### Table of mean nearest-neighbour distance and minimum direct gap for crystals that contain silver

Below you will find 12 crystals that contain silver, each with its mean nearest-neighbour distance and minimum direct gap as calculated in VASP with PBEsol.

```
crystal,mean nearest-neighbour distance (Å),minimum direct gap (eV)
Sc2CuAgCl8 (P-4),2.33,2.3
LiTa2AgO6 (R32),2.03,1.9
CdAg2HgAs2S6 (P1),2.35,1.3
AgAsF4 (Cmmm),2.10,1.9
AgNO3 (R-3c),1.50,1.6
ScAgSeS (R3m),2.64,1.4
Li2CuAgS2 (P-6m2),2.51,0.2
Li2AgCl3 (Immm),2.54,3.5
Na2InAgF6 (Fm-3m),2.30,0.8
Ag2BrCl (Amm2),2.74,1.4
Na3AgO2 (R-3m),2.08,1.6
LiAg7O4 (C2/m),1.97,0.5
```

Ag2BrCl has the largest mean nearest-neighbour distance in the table, at 2.74 Å. The smallest mean nearest-neighbour distance belongs to AgNO3, at 1.50 Å. In this table the mean nearest-neighbour distance and the minimum direct gap show no clear relation to each other.